Computed mean nearest-neighbour distance and formation energy for crystals of space group R-3m that contain boron

Here we look at 8 crystals of space group R-3m that contain boron. For each one, r2SCAN calculations in VASP gave the mean nearest-neighbour distance and formation energy shown in the table.

| crystal | mean nearest-neighbour distance (Å) | formation energy (eV/atom) |
|---|---|---|
| Ca2HgB2O6 | 1.666 | -2.44 |
| NbV2B6 | 1.939 | -0.73 |
| TaW2B6 | 1.947 | -0.26 |
| Ti2AlB6 | 1.942 | -0.73 |
| Sr2HgB2O6 | 1.709 | -2.48 |
| Ba2HgB2O6 | 1.732 | -2.49 |
| TiAl2B6 | 1.943 | -0.34 |
| Zr2AlB6 | 2.010 | -0.67 |

Among these crystals, Ca2HgB2O6 has the smallest mean nearest-neighbour distance (1.666 Å) and Zr2AlB6 the largest (2.010 Å). Where the formation energy is higher, the mean nearest-neighbour distance is usually larger too. Not every pair follows this. For Ca2HgB2O6 and Ba2HgB2O6 the formation energy is -2.44 eV/atom and -2.49 eV/atom, and the mean nearest-neighbour distance is 1.666 Å and 1.732 Å, so Ca2HgB2O6 has the higher formation energy but the smaller mean nearest-neighbour distance. A series in which one element moves down its group shows the mean nearest-neighbour distance increasing at every step: Ca2HgB2O6 1.666 Å, Sr2HgB2O6 1.709 Å, Ba2HgB2O6 1.732 Å. These calculations say nothing about whether each crystal can actually be made. Some exist only on paper.